# The band gap, surface energy, mean nearest-neighbour distance and electron affinity of films with (10-10) faces

The table below lists the band gap, surface energy, mean nearest-neighbour distance and electron affinity of 11 films with (10-10) faces, which I calculated with PBE in VASP.

| crystal | crystal structure | film | band gap (eV) | surface energy (J/m²) | mean nearest-neighbour distance (Å) | electron affinity (eV) |
|---|---|---|---|---|---|---|
| BN(10-10) | wurtzite | 4.4 Å | 4.532 | −0.41 | 1.42 | 1.222 |
| TiSiC2(10-10) | P6_3mc | 5.5 Å | 0.415 | 1.72 | 1.86 | 2.923 |
| Mg5ZnO6(10-10) | P31m | 5.0 Å | 2.448 | 1.36 | 1.93 | 2.820 |
| MgO(10-10) | P6_3/mmc | 9.1 Å | 3.013 | 1.07 | 2.00 | 2.254 |
| ScInO3(10-10) | P6_3/mmc | 12.0 Å | 1.403 | 1.05 | 2.08 | 4.014 |
| ZnS(10-10) | P6_3mc | 7.8 Å | 0.946 | 0.72 | 2.24 | 4.165 |
| AlAs(10-10) | wurtzite | 3.5 Å | 2.388 | 0.52 | 2.42 | 3.233 |
| InP(10-10) | wurtzite | 7.3 Å | 1.171 | 0.49 | 2.52 | 4.037 |
| ZnTe(10-10) | wurtzite | 15.1 Å | 1.452 | 0.21 | 2.64 | 3.739 |
| InSb(10-10) | wurtzite | 4.1 Å | 1.078 | 0.28 | 2.85 | 3.750 |
| MgTe(10-10) | NiAs type | 11.0 Å | 1.383 | 0.41 | 2.94 | 4.282 |

If we sort the table by electron affinity, BN(10-10) comes at one end with 1.222 eV and MgTe(10-10) at the other with 4.282 eV. Broadly, I see electron affinity and mean nearest-neighbour distance rising and falling together here, in the sense that a larger electron affinity tends to come with a larger mean nearest-neighbour distance.

I would point to ZnS(10-10) and ZnTe(10-10) as a case that goes against this. Although ZnS(10-10) has the larger electron affinity (4.165 eV, compared with 3.739 eV), its mean nearest-neighbour distance (2.24 Å) is smaller than that of ZnTe(10-10) (2.64 Å). Likewise, TiSiC2(10-10) has a larger electron affinity than MgO(10-10), at 2.923 eV compared with 2.254 eV, while its mean nearest-neighbour distance, 1.86 Å, is smaller than that of MgO(10-10), which is 2.00 Å. The 3 crystals that contain indium have a mean electron affinity of 3.934 eV, the others one of 3.080 eV.